### Survey of ionisation energy, electron affinity and band gap in films that contain oxygen

For 14 films that contain oxygen, the ionisation energy, electron affinity and band gap were calculated with LDA in SIESTA. The results follow. Relaxation of the structures was done separately, with PBEsol, before the present calculations.

```
crystal          crystal structure    film  ionisation energy (eV)  electron affinity (eV)  band gap (eV)
WO3(100)                    P4/ncc  10.5 Å                     8.7                    7.31            1.4
TiZnO3(0001)                   R-3   4.6 Å                     6.1                    3.32            2.8
HfSO(001)                    P2_13   5.6 Å                     5.8                    3.32            2.5
ZrO2(100)                 P4_2/nmc   5.4 Å                     4.9                    2.40            2.5
NbAlO4(010)                   Pnc2   9.2 Å                     7.5                    4.74            2.7
AlGaO3(11-20)                  R3c   9.8 Å                     7.4                    5.15            2.2
Li3Al2GaO6(100)               C2/m   4.3 Å                     4.9                    2.56            2.3
ZnCdO2(11-20)                 P3m1   8.4 Å                     5.9                    5.07            0.9
LiNiO2(100)                   C2/m   4.7 Å                     6.9                    6.77            0.2
Ga2O3(0001)                   R-3c   9.0 Å                     7.2                    4.40            2.8
MgZn3O4(010)                    Cm   4.9 Å                     6.1                    4.04            2.1
HfSnO4(010)                   Cmmm  13.6 Å                     7.6                    5.99            1.6
SiGeN2O(010)                    Cc   8.5 Å                     6.8                    4.43            2.3
MgZnO2(001)               I4_1/amd   6.4 Å                     4.8                    3.31            1.5
```

The largest electron affinity in the table belongs to WO3(100) (7.31 eV), the smallest to ZrO2(100) (2.40 eV). Where the ionisation energy is higher, the electron affinity is mostly larger too. An exception is NbAlO4(010). With a higher ionisation energy than LiNiO2(100) (7.5 eV and 6.9 eV), it has the smaller electron affinity (4.74 eV and 6.77 eV).